# Calculated density, volume per atom and formation energy for crystals that contain titanium

Here are 8 crystals that contain titanium with their density, volume per atom and formation energy. The values were calculated with PBEsol, using VASP. I should add that the mean atomic mass was not calculated in the runs. You get it from the formula alone.

```
crystal              mean atomic mass (u)  density (g/cm³)  volume per atom (Å³)  formation energy (eV/atom)
Hf2TiSiO8 (Pm)                      46.74            7.181                10.809                       -3.20
Pr2TiCoO6 (Fm-3m)                   48.46            7.333                10.974                       -2.82
Ti3O (P312)                         39.90            5.015                13.211                       -1.49
TiAl3CoNiRh2 (Amm2)                 56.53            7.343                12.783                       -0.79
TiIrSi2 (P2_1/m)                    74.06            8.816                13.951                       -0.69
Ti3Ni3Si2B (P-62m)                  42.96            5.956                11.978                       -0.47
Ti3W (Fm-3m)                        81.86            8.554                15.891                        0.05
TiCo2Cu (P3m1)                      57.32            8.031                11.852                        0.10
```

As a rough guide, the crystals whose density is higher are mostly also the ones whose mean atomic mass is higher. The tendency does not hold for TiIrSi2 and Ti3W. Although TiIrSi2 has a higher density (8.816 g/cm³ against 8.554 g/cm³), its mean atomic mass (74.06 u) is lower than that of Ti3W (81.86 u). Ti3W has the heavier atoms, yet it is the less dense of the two. That is because its volume per atom is larger: 15.891 Å³ for Ti3W compared with 13.951 Å³ for TiIrSi2. Since density is mean atomic mass divided by volume per atom, this is enough to account for it. The 3 crystals that contain oxygen have a mean density of 6.510 g/cm³, the others one of 7.740 g/cm³. The density ranges from 5.015 g/cm³ for Ti3O up to 8.816 g/cm³ for TiIrSi2.